**Data for crystals of space group Pm that contain germanium: densities of states near the Fermi level**

I used Quantum ESPRESSO with PBE to calculate the densities of states near the Fermi level of 9 crystals of space group Pm that contain germanium. The table collects the results. Before the calculations, the crystal structures had been relaxed with PBEsol. I did not calculate the mean atomic mass. It follows directly from the formula of each crystal.

| crystal | DOS within 0.2 eV of the Fermi level (states/eV per atom) | mean atomic mass (u) |
|---|---|---|
| Pd4Si3Ge | 0.238 | 73 |
| PdPt2RuGe4 | 0.249 | 111 |
| NiPd3Si2Ge2 | 0.265 | 72 |
| Zn3Pd3GeSn | 0.285 | 88 |
| Ni3PdSi2Ge2 | 0.299 | 60 |
| CoNi2PdGe4 | 0.314 | 72 |
| Co2NiPdGe4 | 0.319 | 72 |
| CoNi2AuGe4 | 0.337 | 83 |
| Ni2Pt2Si3Ge | 0.341 | 83 |

I see no clear relation between the density of states near the Fermi level and the mean atomic mass in this table. I split the table into the 6 crystals that contain nickel and the others. The mean density of states near the Fermi level is 0.312 states/eV per atom for the first group and 0.257 states/eV per atom for the second.